**Lattice parameter a and density for a set of crystals of space group I-4 that contain hydrogen**

Each row of the table below is one of 10 crystals of space group I-4 that contain hydrogen. The columns give the lattice parameter a and density, which we calculated with PET-MAD-S 1.6 in UPET 0.3.1.

\begin{tabular}{lrr}
\hline
crystal & a (Å) & density (g/cm³) \\
\hline
YScAg2H8 & 4.893 & 4.774 \\
LiH2N & 4.933 & 1.224 \\
Li3AgH8N4 & 4.976 & 2.305 \\
YInAg2H8 & 4.976 & 5.403 \\
YAlAg2H8 & 4.977 & 4.517 \\
YGaAg2H8 & 5.002 & 5.019 \\
Li3TlH8N4 & 5.080 & 2.784 \\
KLi3H8N4 & 5.081 & 1.219 \\
Li8PH2N & 5.141 & 1.175 \\
HfTiV4H8 & 5.166 & 6.771 \\
\hline
\end{tabular}

The largest lattice parameter a in the table belonged to HfTiV4H8, with 5.166 Å, and the smallest to YScAg2H8, with 4.893 Å. Sorting the crystals by density did not put the lattice parameter a in any clear order. We then looked at a series in which one element moved down its group while the rest stayed the same: YAlAg2H8 4.977 Å, YGaAg2H8 5.002 Å, YInAg2H8 4.976 Å. Here the lattice parameter a went up at some steps and down at others.